### Density of states near the Fermi level and maximum atomic spin moment of point defects in crystals that contain cobalt

For 14 point defects in crystals that contain cobalt, density of states near the Fermi level and maximum atomic spin moment were calculated with AM05, using VASP. The table gives the results. Before these calculations, all structures had been relaxed with PBEsol.

```
crystal,crystal structure,defect,DOS within 0.4 eV of the Fermi level (states/eV per atom),max. spin moment of an atom (μB)
Fe2Co3Ni2Pt,Pmmm,25% Mn,1.008,3.1
Fe8Co3Ni,Pm-3m,"In-doped, cell of 24 atoms",0.888,2.7
TaNbCo4,F-43m,"Co-on-Nb antisite, cell of 24 atoms",1.459,1.1
Fe5Co3,Im-3m,"Ni-doped, cell of 32 atoms",0.750,2.6
Co3Ni4Cu3,P3m1,25% Pd,0.946,1.8
Co3Mo,P6_3/mmc,16.7% W,0.918,0.3
LiCo2,P6_3/mmc,"Li-on-Co antisite (site 1 of 2), cell of 36 atoms",0.993,1.6
Co2Pd,Immm,25% Ni,1.071,1.8
Ti2Al3Co,Pmm2,16.7% Ga,0.815,0.8
Co3Si,P6_3/mmc,"Fe-doped, cell of 24 atoms",1.338,1.8
Co,fcc,"Re-doped, cell of 27 atoms",1.252,1.6
TaAlCo2,Heusler,"Pb-doped, cell of 32 atoms",0.688,0.9
Co2AuSn,Pmmm,"25% In, +1% biaxial strain in the (100) plane",1.162,0.3
CoNiPt2,Cmmm,25% Fe,1.247,3.0
```

Here the maximum atomic spin moment varies without a clear connection to the density of states near the Fermi level. Of all entries, the Co-on-Nb antisite in TaNbCo4 shows the highest density of states near the Fermi level (1.459 states/eV per atom) and Pb-doped TaAlCo2 the lowest (0.688 states/eV per atom).